The table below lists the band gap, electron affinity and ionisation energy of 11 films that contain indium. All values were calculated with PBEsol in GPAW.

```json
[
  {"crystal": "In3Sb2P(010)", "crystal structure": "Imm2", "film": "20.1 Å", "band gap (eV)": 0.172, "electron affinity (eV)": 4.397, "ionisation energy (eV)": 4.57},
  {"crystal": "In2SbAs(11-20)", "crystal structure": "R3m", "film": "6.7 Å", "band gap (eV)": 0.208, "electron affinity (eV)": 4.555, "ionisation energy (eV)": 4.76},
  {"crystal": "AlInTeC(11-20)", "crystal structure": "R3m", "film": "7.1 Å", "band gap (eV)": 0.429, "electron affinity (eV)": 4.218, "ionisation energy (eV)": 4.65},
  {"crystal": "InCuSe2(110)", "crystal structure": "I-42d", "film": "12.2 Å", "band gap (eV)": 0.445, "electron affinity (eV)": 4.546, "ionisation energy (eV)": 4.99},
  {"crystal": "AlGaInSb3(010)", "crystal structure": "Cm", "film": "13.3 Å", "band gap (eV)": 0.617, "electron affinity (eV)": 4.026, "ionisation energy (eV)": 4.64},
  {"crystal": "InCuSeS(010)", "crystal structure": "Cc", "film": "8.0 Å", "band gap (eV)": 0.719, "electron affinity (eV)": 4.387, "ionisation energy (eV)": 5.11},
  {"crystal": "AlInSbP(11-20)", "crystal structure": "R3m", "film": "8.4 Å", "band gap (eV)": 0.880, "electron affinity (eV)": 4.103, "ionisation energy (eV)": 4.98},
  {"crystal": "AlIn2Sb3(100)", "crystal structure": "I-4m2", "film": "4.5 Å", "band gap (eV)": 1.054, "electron affinity (eV)": 3.833, "ionisation energy (eV)": 4.89},
  {"crystal": "In3SbAsP(11-20)", "crystal structure": "P3m1", "film": "4.4 Å", "band gap (eV)": 1.454, "electron affinity (eV)": 3.648, "ionisation energy (eV)": 5.10},
  {"crystal": "In2O3(001)", "crystal structure": "C2/c", "film": "5.3 Å", "band gap (eV)": 1.573, "electron affinity (eV)": 5.192, "ionisation energy (eV)": 6.77},
  {"crystal": "LiInSe2(110)", "crystal structure": "I-42d", "film": "8.4 Å", "band gap (eV)": 1.846, "electron affinity (eV)": 4.165, "ionisation energy (eV)": 6.01}
]
```

- The band gap and the ionisation energy tended to rise together: where the band gap was larger, the ionisation energy was usually higher as well.
- A comparison of AlGaInSb3(010) and In2SbAs(11-20) gave a contrary result: AlGaInSb3(010) had a larger band gap (0.617 eV, against 0.208 eV for In2SbAs(11-20)), but its ionisation energy was lower (4.64 eV, against 4.76 eV).
- A further exception was AlIn2Sb3(100), which had a larger band gap than InCuSe2(110) (1.054 eV against 0.445 eV), yet its ionisation energy of 4.89 eV was lower than that of InCuSe2(110), at 4.99 eV.
- The highest ionisation energy in the table was found for In2O3(001) (6.77 eV), the lowest for In3Sb2P(010) (4.57 eV).